**Table of band gaps for crystals of space group R3 that contain oxygen**

Below are band gaps of 8 crystals of space group R3 that contain oxygen. We calculated them with SIESTA at the WC level. All calculations start from structures relaxed with PBE. The column for mean atomic mass comes from the formula alone.

```
crystal	mean atomic mass (u)	band gap (eV)
NaRu2BiO6	53.01	0.0
FeNi2SbO6	39.10	0.0
ScIn3O6	48.54	1.9
AlBi3O6	74.99	2.2
KLiNb2O6	32.78	2.5
Li2TaNbO6	38.37	3.4
Sc3GaO6	30.06	4.2
Al3GaO6	24.67	4.4
```

- FeNi2SbO6 and Li2TaNbO6 have nearly the same mean atomic mass, 39.10 u and 38.37 u. Their band gap differs clearly: 0.0 eV against 3.4 eV.
- In this table, the band gap tends to drop as the mean atomic mass rises.
- Compare AlBi3O6 (mean atomic mass 74.99 u, band gap 2.2 eV) with FeNi2SbO6 (mean atomic mass 39.10 u, band gap 0.0 eV). Here the crystal with the higher mean atomic mass has the larger band gap.